The table below gives the density, volume per atom and formation energy for 7 crystals of four elements, all of them calculated with r2SCAN in the unnamed code.

| crystal | density (g/cm³) | volume per atom (Å³) | formation energy (eV/atom) |
|---|---|---|---|
| Sr2TiNbO6 (I4/m) | 5.468 | 12.51 | −3.31 |
| In2SiGeO7 (Imma) | 6.665 | 10.02 | −2.12 |
| InCuSnO4 (Pmc2_1) | 6.813 | 12.57 | −1.45 |
| Cs2AuPBr6 (P4/mmm) | 5.064 | 31.91 | −1.08 |
| HfTaNbRu3 (P4mm) | 12.964 | 16.13 | −0.47 |
| ScGeBiTe4 (Cmme) | 6.256 | 31.74 | −0.48 |
| SiGePb2O8 (Cmm2) | 8.056 | 11.05 | −1.53 |

Of the crystals in the table, Cs2AuPBr6 has the largest volume per atom, 31.91 Å³, and In2SiGeO7 has the smallest, 10.02 Å³. As a rule, though not without exception, a crystal with a higher formation energy also has a larger volume per atom here.

An exception is HfTaNbRu3: its formation energy of −0.47 eV/atom is higher than that of Cs2AuPBr6 (−1.08 eV/atom), but its volume per atom is smaller, 16.13 Å³ compared with 31.91 Å³. The mean volume per atom is 11.54 Å³ among the 4 crystals that contain oxygen and 26.59 Å³ among those that do not.